Listed below are 14 point defects in crystals that contain oxygen together with their maximum shift of a host atom, defect formation energy and maximum atomic spin moment, as calculated in the unnamed plane-wave code at the LDA level.

| crystal | crystal structure | defect | max. shift of a host atom (Å) | defect formation energy (eV) | max. spin moment of an atom (μB) |
|---|---|---|---|---|---|
| Hf2SiSnO8 | I-4m2 | Hf vacancy (4-fold site), cell of 23 atoms | 0.26 | 18.11 | 0.46 |
| YInCdO4 | R3m | In vacancy, cell of 27 atoms | 0.41 | 8.45 | 0.43 |
| Sr2HfSnO6 | C2/m | Sr vacancy, cell of 29 atoms | 0.30 | 9.74 | 0.16 |
| MgAl2O4 | spinel | Al vacancy, cell of 27 atoms | 0.22 | 12.98 | 0.38 |
| Li2SiO3 | Cmc2_1 | Li-on-Si antisite, cell of 48 atoms | 0.54 | 10.59 | 0.88 |
| La3YO6 | Cm | La vacancy (site 2 of 3), cell of 29 atoms | 0.89 | 12.99 | 0.28 |
| Be5CdO6 | Cm | Be vacancy (site 3 of 5), cell of 35 atoms | 0.64 | 8.35 | 0.35 |
| Zr2HfTiO8 | I-4 | Hf vacancy, cell of 47 atoms | 0.22 | 17.65 | 0.45 |
| AlGa2InO6 | R3 | In vacancy, cell of 39 atoms | 0.19 | 8.72 | 0.36 |
| Y2O3 | R-3c | H interstitial, cell of 31 atoms | 0.10 | 2.10 | 0.36 |
| K2TaNbO6 | P4/mmm | O interstitial, cell of 31 atoms | 0.31 | 4.41 | 1.23 |
| ScZnInO4 | R3m | Sc vacancy, cell of 27 atoms | 0.42 | 12.79 | 0.38 |
| TiVO4 | Cmmm | V-on-Ti antisite, cell of 24 atoms | 0.05 | 1.91 | 0.74 |
| NaIO4 | I4_1/a | Na vacancy, cell of 23 atoms | 0.06 | 6.26 | 0.08 |

The largest maximum atomic spin moment in the table belongs to the O interstitial in K2TaNbO6, at 1.23 μB, and the smallest to the Na vacancy in NaIO4, at 0.08 μB. The defect formation energy and the maximum atomic spin moment show no obvious connection across these crystals. The defects are neutral, and their energies refer to atoms exchanged with the pure elements.